Here we compare band gap, mean nearest-neighbour distance and density for 9 crystals of three elements. The values come from calculations with PBE+D3, run in GPAW. The mean atomic mass is not a calculated result. It follows from the formula.

| crystal | structure | mean atomic mass (u) | band gap (eV) | mean nearest-neighbour distance (Å) | density (g/cm³) |
|---|---|---|---|---|---|
| Hg2TeSe | P-4m2 | 151.9 | 0.00 | 2.727 | 7.845 |
| Zn2TeS | R3m | 72.6 | 0.36 | 2.411 | 5.082 |
| AlIn3N4 | P-43m | 53.4 | 0.49 | 2.014 | 6.235 |
| Al3SbAs2 | P3m1 | 58.8 | 0.71 | 2.501 | 3.870 |
| Cd2PbTe3 | P3m1 | 135.8 | 1.02 | 2.870 | 5.894 |
| MgZnO2 | P-4m2 | 30.4 | 1.95 | 1.982 | 4.181 |
| AlInO3 | R-3c | 38.0 | 2.10 | 1.957 | 6.200 |
| LiAlO2 | P4/mmm | 16.5 | 3.79 | 1.868 | 3.586 |
| SrClF | P4/nmm | 47.4 | 5.92 | 2.702 | 3.934 |

Compare the two ends. SrClF shows the largest band gap, 5.92 eV. Hg2TeSe shows the smallest band gap, 0.00 eV. Look at band gap and mean atomic mass side by side. A larger band gap usually comes with a lower mean atomic mass. Cd2PbTe3 goes against this. Its band gap is larger than that of AlIn3N4, 1.02 eV against 0.49 eV. Yet its mean atomic mass is higher: 135.8 u against 53.4 u. Group the crystals by whether they contain tellurium. There are 3 that do, with a mean band gap of 0.46 eV. The others have a mean of 2.49 eV. Keep in mind that PBE+D3 band gaps usually come out smaller than measured band gaps.